### Table of heat capacity at 300 K, entropy at 298 K and density of states near the Fermi level: crystals of the CsCl type

For 16 crystals of the CsCl type, the heat capacity at 300 K, entropy at 298 K and density of states near the Fermi level given here were computed at the LDA level using VASP 6.6.1.

```
crystal  isobaric heat capacity at 300 K (J/(K·mol of atoms))  entropy at 298 K (J/(K·mol of atoms))  DOS within 0.2 eV of the Fermi level (states/eV per atom)
SrHg                                                    25.85                                     53                                                      0.577
YTl                                                     25.57                                     49                                                      0.661
MgTl                                                    25.86                                     48                                                      0.363
CaTl                                                    25.27                                     47                                                      0.458
YAg                                                     25.38                                     47                                                      0.671
MgHg                                                    25.42                                     45                                                      0.334
YRh                                                     24.71                                     39                                                      0.518
MgAg                                                    24.56                                     37                                                      0.272
InRh                                                    24.84                                     37                                                      0.559
ZnCu                                                    24.73                                     36                                                      0.237
MgRh                                                    23.43                                     29                                                      0.608
VMo                                                     23.30                                     26                                                      0.620
AlNi                                                    22.84                                     25                                                      0.390
AlRu                                                    22.82                                     25                                                      0.768
BePd                                                    21.70                                     24                                                      0.400
VCr                                                     22.79                                     23                                                      0.814
```

Of all entries, VCr shows the highest density of states near the Fermi level (0.814 states/eV per atom). At the other end stands ZnCu, with 0.237 states/eV per atom. Comparing the heat capacity at 300 K with the density of states near the Fermi level across the table reveals no consistent pattern. A mean density of states near the Fermi level of 0.394 states/eV per atom is found for the 4 crystals that contain magnesium, against 0.556 states/eV per atom for all other entries.